Here 18 crystals that contain palladium are set side by side by their volume per atom and density of states near the Fermi level. Every value was computed with PBEsol using VASP 6.6.1.

\begin{tabular}{lrr}
\hline
crystal & volume per atom (Å³) & DOS within 0.2 eV of the Fermi level (states/eV per atom) \\
\hline
Ca2AlPd2 (Fdd2) & 21.414 & 0.49 \\
Lu2Pd2Sn (P4/mbm) & 20.336 & 0.51 \\
Zr6ZnPd (Pm-3) & 19.855 & 1.30 \\
LaPd2P2 (I4/mmm) & 17.084 & 0.30 \\
InPd2Ge (C222) & 16.958 & 0.49 \\
NiPdPb (P4/nmm) & 16.884 & 0.58 \\
ZrAlPd (Imma) & 16.719 & 1.07 \\
InAuPd2 (Heusler) & 16.328 & 0.38 \\
NiCuPd2Sn2 (Immm) & 16.025 & 0.52 \\
Ti2Pd (I4/mmm) & 15.514 & 0.62 \\
PdIr3SiGe3 (Pm) & 15.201 & 0.29 \\
TaNb2PdSi4 (Pm) & 15.055 & 0.42 \\
Cu4AgPdSn2 (R3m) & 15.041 & 0.28 \\
Pd2Ir (Cmmm) & 14.336 & 1.48 \\
Pd3Ir2 (Immm) & 14.279 & 1.36 \\
LiPd7 (Fm-3m) & 14.217 & 1.47 \\
PdPt3Ir2Si3 (Amm2) & 14.177 & 0.43 \\
CaPdH3 (cubic perovskite) & 9.948 & 0.14 \\
\hline
\end{tabular}

Of all the crystals listed, Pd2Ir has the highest density of states near the Fermi level, namely 1.48 states/eV per atom, and CaPdH3 the lowest, namely 0.14 states/eV per atom. Knowing the volume per atom of a crystal here says little about its density of states near the Fermi level, as the two do not follow each other in any clear way. With a volume per atom of 14.279 Å³ for Pd3Ir2 and 14.177 Å³ for PdPt3Ir2Si3, the two crystals are nearly matched, but their density of states near the Fermi level is not, at 1.36 states/eV per atom and 0.43 states/eV per atom.